Crystals that contain oxygen compared by minimum optical phonon frequency, volume per atom and maximum zone-centre phonon frequency without LO shift

Using MACE-MPA-0 in MACE 0.3.16, minimum optical phonon frequency, volume per atom and maximum zone-centre phonon frequency without LO shift were calculated for 13 crystals that contain oxygen, and the table gives the results. The mean atomic mass is not a result of the calculations but follows directly from the formula.

\begin{tabular}{lrrrrr}
\hline
crystal & structure & min. optical phonon at Γ (cm⁻¹) & volume per atom (Å³) & max. phonon at Γ, no LO shift (cm⁻¹) & mean atomic mass (u) \\
\hline
CrBiO3 & P4mm & -117.88 & 12.6 & 612.0 & 62 \\
LaLu2AlO6 & P3m1 & -104.76 & 12.8 & 640.2 & 61 \\
SrCaRu2O6 & P4/mmm & -107.77 & 12.4 & 679.0 & 43 \\
ZnCdSn4O10 & Amm2 & 67.23 & 14.1 & 689.0 & 51 \\
Sr2NbAgO6 & Fm-3m & -188.51 & 14.1 & 745.7 & 47 \\
MnCd2SiO6 & Fm-3m & -279.99 & 10.2 & 752.4 & 40 \\
BaMgZrHfO6 & I-4 & -139.92 & 13.6 & 767.7 & 53 \\
WSiO5 & Amm2 & -130.51 & 12.0 & 852.9 & 42 \\
LuYAl2O6 & Fm-3m & -300.57 & 10.0 & 881.5 & 41 \\
TaBiP2O10 & Pm & -491.22 & 13.7 & 1189.4 & 44 \\
SrGaBO4 & Pnma & -85.31 & 12.1 & 1221.0 & 33 \\
EuCO3 & R3m & 92.49 & 13.2 & 1405.3 & 42 \\
Na3AsH6O7 & R3 & 112.41 & 10.0 & 3155.4 & 15 \\
\hline
\end{tabular}

Na3AsH6O7 shows the highest minimum optical phonon frequency here (112.41 cm⁻¹), TaBiP2O10 the lowest (-491.22 cm⁻¹). No clear link between the minimum optical phonon frequency and the maximum zone-centre phonon frequency without LO shift can be seen here. Imaginary phonon frequencies are written in the table as negative numbers. If any are present, the structure is not stable in the form shown.